# Density of states near the Fermi level and substitution energy for point defects in crystals that contain phosphorus

Listed: density of states near the Fermi level and substitution energy of 9 point defects in crystals that contain phosphorus. All values were calculated with r2SCAN in the unnamed code.

<table>
<tr><th>crystal</th><th>crystal structure</th><th>defect</th><th>DOS within 0.4 eV of the Fermi level (states/eV per atom)</th><th>substitution energy (eV)</th></tr>
<tr><td>Al4SbP3</td><td>R3m</td><td>Ge-doped, cell of 32 atoms</td><td>0.09</td><td>2.097</td></tr>
<tr><td>AlP</td><td>NiAs type</td><td>Sn-doped, cell of 72 atoms</td><td>0.15</td><td>1.705</td></tr>
<tr><td>HgPt5P</td><td>P4/mmm</td><td>Ir-doped, cell of 28 atoms</td><td>0.51</td><td>1.249</td></tr>
<tr><td>Cu2PS4</td><td>I-42m</td><td>Sb-doped, cell of 56 atoms</td><td>0.69</td><td>1.049</td></tr>
<tr><td>Ba3P</td><td>P6_3/mcm</td><td>K-doped, cell of 24 atoms</td><td>0.99</td><td>0.552</td></tr>
<tr><td>Ti2SbP</td><td>P6_3/mmc</td><td>Ge-doped, cell of 32 atoms</td><td>0.49</td><td>0.478</td></tr>
<tr><td>LiNi2P2</td><td>I4/mmm</td><td>Mg-doped, cell of 25 atoms</td><td>0.48</td><td>0.215</td></tr>
<tr><td>MoP</td><td>WC type</td><td>Zr-doped, cell of 36 atoms</td><td>0.41</td><td>-0.810</td></tr>
<tr><td>Al2PN</td><td>C222</td><td>S-doped, +0.8% biaxial strain in the (110) plane, cell of 32 atoms</td><td>0.06</td><td>-1.240</td></tr>
</table>

No tendency linking the density of states near the Fermi level to the substitution energy can be made out from these values. The 3 crystals that contain aluminium have a mean density of states near the Fermi level of 0.10 states/eV per atom, the others one of 0.59 states/eV per atom. The density of states near the Fermi level ranges from 0.06 states/eV per atom for S-doped Al2PN to 0.99 states/eV per atom for K-doped Ba3P.

The energies listed are for neutral defects, with the pure elements as the source and sink of the exchanged atoms.